### Calculated Young's modulus, Debye temperature and longitudinal speed of sound of crystals that contain titanium

The Young's modulus, Debye temperature and longitudinal speed of sound of 12 crystals that contain titanium were calculated with UPET at the PET-MAD-S 1.6 level and are collected in the table.

| crystal | structure | Young's modulus (GPa) | elastic Debye temperature (K) | longitudinal speed of sound (km/s) |
|---|---|---|---|---|
| Ti4C3N | Pm-3m | 441.12 | 921.2 | 9.99 |
| TiAlN2 | P-4m2 | 248.99 | 749.2 | 9.27 |
| Ti3TaC4 | Pm-3m | 427.35 | 735.2 | 8.08 |
| TiNbAlC | P6_3mc | 281.27 | 640.8 | 7.67 |
| TiNbAl6 | P4/mmm | 217.14 | 630.0 | 7.64 |
| Ti4AlInC2 | P-6m2 | 247.55 | 606.8 | 7.27 |
| TiRuCN | Cm | 273.26 | 588.1 | 7.08 |
| ZrTiTa4Si12 | P2 | 305.32 | 555.4 | 6.56 |
| TiAlWC | P-3m1 | 273.29 | 509.7 | 6.09 |
| Ti2WMoO8 | Cm | 176.71 | 495.1 | 6.73 |
| Ti3NbSi4 | Pmmm | 146.77 | 457.8 | 6.57 |
| MgZr2Ti | P4/mmm | 66.87 | 271.5 | 4.55 |

The highest Debye temperature belongs to Ti4C3N (921.2 K), the lowest Debye temperature to MgZr2Ti (271.5 K). The longitudinal speed of sound generally follows the Debye temperature: where one is higher, the other is usually higher. The tendency does not hold for ZrTiTa4Si12 against Ti2WMoO8: the Debye temperature is higher for ZrTiTa4Si12 (555.4 K against 495.1 K), whereas its longitudinal speed of sound is lower (6.56 km/s against 6.73 km/s). TiAlWC and Ti3NbSi4 are a further exception: TiAlWC has the higher Debye temperature (509.7 K against 457.8 K), yet its longitudinal speed of sound is lower (6.09 km/s against 6.57 km/s). Averaged over the 3 crystals that contain nitrogen, the Debye temperature is 752.8 K. For the others it is 544.7 K.